Calculated values of net spin moment per atom and formation energy for crystals that contain oxygen

The table below lists the net spin moment per atom and formation energy of 11 crystals that contain oxygen, which I calculated with PBEsol in Quantum ESPRESSO 7.5. Unlike the other columns, the mean atomic mass was not calculated but obtained from the formula.

```
crystal	net moment per atom (μB)	mean atomic mass (u)	formation energy (eV/atom)
VMnO3 (R32)	1.200	30.8	-2.0109
SrFeO2 (P4/mmm)	0.745	43.9	-2.0305
MgNi2O3 (P-3m1)	0.667	31.6	-1.2836
LaAlFe2O6 (R32)	0.603	37.4	-2.1231
FeCuSn2O6 (R3)	0.500	45.3	-1.2954
ZrNiO3 (R-3)	0.400	39.6	-2.2273
Li2Ta3MnO8 (R3m)	0.308	52.8	-2.3536
HfTiVWO8 (P2)	0.228	49.1	-2.7162
Nb2VWO8 (Cmm2)	0.192	45.7	-2.4473
NaLiTa3MnO8 (R3m)	0.145	54.0	-2.3030
Hf3VO8 (C2/m)	0.083	59.5	-3.2391
```

Looking at the net spin moments per atom and mean atomic masses together, a larger net spin moment per atom is mostly accompanied by a lower mean atomic mass. This does not hold for SrFeO2 and LaAlFe2O6. Although the net spin moment per atom of SrFeO2 is larger (0.745 μB compared with 0.603 μB), its mean atomic mass of 43.9 u is higher than the 37.4 u of LaAlFe2O6. I obtain the largest net spin moment per atom for VMnO3, with 1.200 μB, and the smallest for Hf3VO8, with 0.083 μB.